**Mean nearest-neighbour distance and surface energy for a set of films with (110) faces**

Here we compare 11 films with (110) faces. For each one the table gives the mean nearest-neighbour distance and surface energy. The values come from CHGNet 0.3.0 calculations in the chgnet package.

```
crystal,crystal structure,film,mean nearest-neighbour distance (Å),surface energy (J/m²)
MnGa(110),P4/mmm,11.5 Å,2.6316,0.75
Si2N2O(110),Cmc2_1,4.7 Å,1.6575,1.56
SnSe(110),rock salt,10.5 Å,2.9017,0.13
Ti4CuAg(110),P4/mmm,6.2 Å,2.6838,1.15
MgV2O6(110),C2/m,13.0 Å,1.7567,0.36
TiTaAl8(110),P2/m,7.6 Å,2.6966,0.91
MnRhP4(110),P2/m,4.8 Å,2.2395,0.27
Ta(110),bcc,11.7 Å,2.8083,1.92
FeSbO4(110),I4_1md,9.4 Å,1.9780,0.82
InCuSe2(110),I-42d,4.2 Å,2.4148,0.18
FeRu(110),CsCl type,4.2 Å,2.4474,1.26
```

The mean nearest-neighbour distance ranges from 1.6575 Å for Si2N2O(110) to 2.9017 Å for SnSe(110). We find no clear link between the mean nearest-neighbour distance and the surface energy in these crystals. A similar mean nearest-neighbour distance does not mean a similar surface energy. InCuSe2(110) has 2.4148 Å and FeRu(110) has 2.4474 Å, but the surface energy is 0.18 J/m² for InCuSe2(110) and 1.26 J/m² for FeRu(110).